# Computed values of density and volume per atom in crystals that contain gallium

The workflow computed density and volume per atom for 11 crystals that contain gallium. It used r2SCAN as the method and VASP 6.6.1 as the program. The results are collected in the following table. Mean atomic masses are taken from the chemical formulas. They are not outputs of the calculations.

| crystal | density (g/cm³) | volume per atom (Å³) | mean atomic mass (u) |
|---|---|---|---|
| Ga3BiAs2 (P3m1) | 6.11 | 25.7 | 94.67 |
| GaAs (P6_3/mmc) | 5.32 | 22.6 | 72.32 |
| GaGe (CsCl type) | 6.43 | 18.4 | 71.18 |
| Ga4SbP3 (P-4m2) | 4.62 | 22.2 | 61.70 |
| GaAlAs2 (P4/mmm) | 5.50 | 18.6 | 61.64 |
| GaInP2 (R3m) | 4.46 | 22.9 | 61.62 |
| Ga2AsN (P4/mmm) | 6.51 | 14.6 | 57.09 |
| GaP (wurtzite) | 4.13 | 20.2 | 50.35 |
| Ga4P3N (P3m1) | 4.46 | 18.0 | 48.23 |
| Ga3AlN4 (Cmm2) | 5.43 | 11.2 | 36.52 |
| Al2GaN3 (P-4m2) | 4.27 | 10.7 | 27.62 |

For Ga3BiAs2, the volume per atom is 25.7 Å³. No other crystal in the table reaches this value. At the other end, Al2GaN3 has the smallest volume per atom, 10.7 Å³. Sorting by mean atomic mass gives a rough picture of the volume per atom. Crystals with a higher mean atomic mass mostly also have a larger volume per atom.

Compare GaGe with GaInP2. The mean atomic mass is 71.18 u for GaGe and 61.62 u for GaInP2, so it is higher for GaGe. The volume per atom is 18.4 Å³ for GaGe and 22.9 Å³ for GaInP2, which is smaller for GaGe. Averaged over the 4 crystals that contain nitrogen, the volume per atom is 13.6 Å³. Averaged over the others, it is 21.5 Å³.